The table below lists the electron affinity and surface energy of 11 films that contain nitrogen, as calculated with PBE in VASP 6.6.1.

| crystal | crystal structure | film | electron affinity (eV) | surface energy (J/m²) |
|---|---|---|---|---|
| AlN(0001) | P6_3/mmc | 18.8 Å | 1.95 | 0.776 |
| Sc5AlN6(100) | C2/m | 9.4 Å | 2.61 | 2.496 |
| LuN(001) | rock salt | 11.9 Å | 3.07 | 1.151 |
| Sc2AlN3(10-10) | P-3m1 | 5.4 Å | 3.11 | 2.391 |
| Y3In2N5(11-20) | R-3m | 5.2 Å | 3.46 | 1.999 |
| GaAlN2(100) | Pmn2_1 | 7.9 Å | 3.61 | 1.924 |
| Al3PN2(110) | Cmc2_1 | 5.0 Å | 3.90 | 1.163 |
| BN(110) | zinc blende | 11.5 Å | 4.19 | 2.782 |
| NaNO2(010) | Imm2 | 11.0 Å | 4.28 | 0.309 |
| AlIn4Sb3N2(11-20) | R3m | 8.3 Å | 4.35 | 0.125 |
| Ge2N2O(010) | Cmc2_1 | 5.8 Å | 4.91 | 1.438 |

Of all the crystals listed, Ge2N2O(010) has the largest electron affinity (4.91 eV) and AlN(0001) the smallest (1.95 eV). The electron affinity and the surface energy of these crystals do not appear to be related in any clear way. Compare LuN(001) and Sc2AlN3(10-10). Their electron affinity is almost equal, at 3.07 eV and 3.11 eV, whereas the surface energy is 1.151 J/m² for the one and 2.391 J/m² for the other.